The mean nearest-neighbour distance and density of states near the Fermi level given below for 21 crystals that contain molybdenum come from calculations with PBEsol in VASP.

| crystal | structure | mean nearest-neighbour distance (Å) | DOS within 0.2 eV of the Fermi level (states/eV per atom) |
|---|---|---|---|
| TiMo3N4 | C2/m | 2.132 | 0.4 |
| CaMoSO2 | P4/mmm | 2.208 | 0.5 |
| MoSiC2 | R3m | 1.924 | 0.4 |
| CsMoF3 | cubic perovskite | 2.317 | 1.0 |
| TaW2MoN4 | P-3m1 | 2.176 | 0.4 |
| TaNbMo2 | Cmmm | 2.742 | 0.6 |
| HfTi2MoC4 | C2/m | 2.162 | 0.3 |
| Al4Mo | Immm | 2.525 | 0.5 |
| NbPt2Mo | Pm | 2.748 | 0.9 |
| MoSiC | I4mm | 2.268 | 0.4 |
| NbMo | Cmme | 2.710 | 0.6 |
| Hf2MoSi6 | I4/mmm | 2.634 | 0.4 |
| Ga7Mo | Fm-3m | 2.823 | 0.7 |
| TiMoP2 | Imm2 | 2.443 | 0.2 |
| Nb3Ru4Mo | Pmmm | 2.693 | 1.2 |
| Ni2MoSi3 | R3m | 2.318 | 0.5 |
| Ru2MoCN2 | P3m1 | 2.028 | 0.4 |
| WMo3N4 | P-6m2 | 2.144 | 0.4 |
| PtIrWMo | Pmm2 | 2.723 | 0.5 |
| TaMo2 | CdI2 type | 2.735 | 0.5 |
| Hf2Mo3C5 | R-3m | 2.197 | 0.4 |

As a rule, though not in every case, the crystals with a higher density of states near the Fermi level are also those with a larger mean nearest-neighbour distance. A counterexample is CsMoF3, whose density of states near the Fermi level (1.0 states/eV per atom) is higher than that of PtIrWMo (0.5 states/eV per atom) but whose mean nearest-neighbour distance (2.317 Å) is smaller than the value for PtIrWMo (2.723 Å).

Whether every one of these crystals can actually be made is not something these calculations show, and some are known only on paper.